The values in this table come from WC calculations in GPAW and cover the maximum zone-centre phonon frequency without LO shift, volume per atom and minimum optical phonon frequency of 8 crystals of two elements. The calculations do not produce the mean atomic mass. It comes directly from the chemical formula.

```
crystal	structure	max. phonon at Γ, no LO shift (cm⁻¹)	volume per atom (Å³)	mean atomic mass (u)	min. optical phonon at Γ (cm⁻¹)
RbCl	P6_3/mmc	125.5	43.590	60	42.15
GaAs	wurtzite	268.0	23.010	72	52.51
YPb3	Cu3Au type	123.2	27.739	178	66.99
GaP	wurtzite	369.7	20.591	50	72.15
InN	wurtzite	564.0	15.445	64	83.74
ZrZn3	Cu3Au type	222.4	16.087	72	110.52
K2S	antifluorite	164.1	32.938	37	126.85
LaB6	Pm-3m	1280.8	10.078	29	187.21
```

The table shows a tendency for the volume per atom to decrease as the maximum zone-centre phonon frequency without LO shift increases. The tendency does not hold between RbCl and YPb3: the maximum zone-centre phonon frequency without LO shift is 125.5 cm⁻¹ for RbCl and 123.2 cm⁻¹ for YPb3, but the volume per atom is 43.590 Å³ for RbCl and 27.739 Å³ for YPb3, so RbCl has the larger volume per atom.